The table lists the c-axis lattice thermal conductivity at 300 K, Poisson's ratio and Young's modulus of 7 crystals that contain cadmium, which we calculate with PET-OMAD-S in UPET 0.3.1.

| crystal | structure | c-axis lattice thermal conductivity at 300 K (W/(m K)) | Poisson's ratio | Young's modulus (GPa) |
|---|---|---|---|---|
| AlCd2AgSe4 | I-42m | 2 | 0.36 | 46 |
| Zn2Cd2TeS3 | P3m1 | 2 | 0.35 | 50 |
| GaIn3Cd2O8 | R-3m | 11 | 0.37 | 107 |
| Zn2CdS3 | I-4m2 | 11 | 0.33 | 72 |
| Zn2CdS3 | P3m1 | 10 | 0.33 | 71 |
| Cd3HgS4 | P-4m2 | 2 | 0.38 | 44 |
| MgCdO2 | I-42d | 13 | 0.37 | 84 |

For these crystals, knowing the Young's modulus tells us little about the Poisson's ratio. The 3 crystals that contain zinc have a mean Poisson's ratio of 0.34, and the others have one of 0.37.